Crystals of space group P4/mmm: net spin moment per atom, degree of spin polarisation near the Fermi level and density of states near the Fermi level

All values in the table were calculated with WC using FLEUR. They cover the net spin moment per atom, degree of spin polarisation near the Fermi level and density of states near the Fermi level of 16 crystals of space group P4/mmm. All calculations start from structures previously relaxed with PBEsol.

| crystal | net moment per atom (μB) | degree of spin polarisation (%) | DOS within 0.2 eV of the Fermi level (states/eV per atom) |
|---|---|---|---|
| FeNi6Pt | 0.8 | 60.2 | 1.2 |
| Fe6PdPt | 2.0 | 48.0 | 1.1 |
| Fe3Co2Ni | 2.0 | 73.4 | 1.0 |
| FeCo2Pt | 1.6 | 42.2 | 1.0 |
| Fe3NiPt2 | 1.7 | 67.2 | 1.0 |
| Fe4CoNi2Pt | 1.6 | 18.6 | 0.9 |
| Ga2FeCo | 0.1 | 48.7 | 0.7 |
| Mn2GaRh | 1.9 | 29.5 | 0.7 |
| FePd | 1.6 | 56.1 | 0.6 |
| TiNbO4 | 0.2 | 90.8 | 0.6 |
| ZrCrCN | 0.6 | 56.9 | 0.6 |
| SrFeO2 | 0.7 | 59.1 | 0.5 |
| Al2CoRh | 0.0 | 24.0 | 0.4 |
| Al2CoAg | 0.1 | 7.3 | 0.3 |
| Li2HfVO4 | 0.2 | 46.4 | 0.3 |
| Sr2MnFeO6 | 0.7 | 22.8 | 0.2 |

- Where the density of states near the Fermi level is higher, the net spin moment per atom is usually larger too.
- FeNi6Pt has a higher density of states near the Fermi level than Mn2GaRh, 1.2 states/eV per atom against 0.7 states/eV per atom, but a smaller net spin moment per atom, 0.8 μB against 1.9 μB. This runs against the trend.
- Likewise, Ga2FeCo has a higher density of states near the Fermi level than Sr2MnFeO6 (0.7 states/eV per atom vs. 0.2 states/eV per atom) but the smaller net spin moment per atom of the two (0.1 μB vs. 0.7 μB).
- Of all entries, the density of states near the Fermi level is highest for FeNi6Pt, at 1.2 states/eV per atom, and lowest for Sr2MnFeO6, at 0.2 states/eV per atom.
- The mean density of states near the Fermi level is 1.0 states/eV per atom for the 5 crystals that contain platinum and 0.5 states/eV per atom for all others.